For 10 films with (100) faces that contain selenium, I calculated surface energy, band gap and density of states near the Fermi level with PBEsol in VASP 6.6.1, and the table collects them.

| crystal | crystal structure | film | surface energy (J/m²) | band gap (eV) | DOS within 0.2 eV of the Fermi level (states/eV per atom) |
|---|---|---|---|---|---|
| Ta2Se(100) | P4/nmm | 6.7 Å | 2.136 | 0.0 | 0.87 |
| TiSe(100) | Pnma | 12.8 Å | 1.751 | 0.0 | 0.96 |
| NbPSe(100) | Immm | 6.9 Å | 1.430 | 0.0 | 0.60 |
| Cu3Se2(100) | P-42_1m | 12.5 Å | 1.146 | 0.0 | 0.68 |
| V2SeS(100) | Pmmn | 4.8 Å | 1.092 | 0.0 | 0.76 |
| Ti2GaSeS2(100) | C2 | 10.6 Å | 0.493 | 0.0 | 0.72 |
| NbVSe4(100) | Cmmm | 13.0 Å | 0.451 | 0.0 | 0.74 |
| KNi2Se2(100) | I4/mmm | 3.9 Å | 0.400 | 0.0 | 0.78 |
| PdSe2(100) | Pa-3 | 15.8 Å | 0.368 | 0.0 | 0.56 |
| Fe2TeSe(100) | Pmmn | 3.9 Å | 0.344 | 0.0 | 1.06 |

The highest surface energy in the table belongs to Ta2Se(100) at 2.136 J/m², and the lowest to Fe2TeSe(100) at 0.344 J/m². For these crystals, knowing the surface energy tells you little about the density of states near the Fermi level.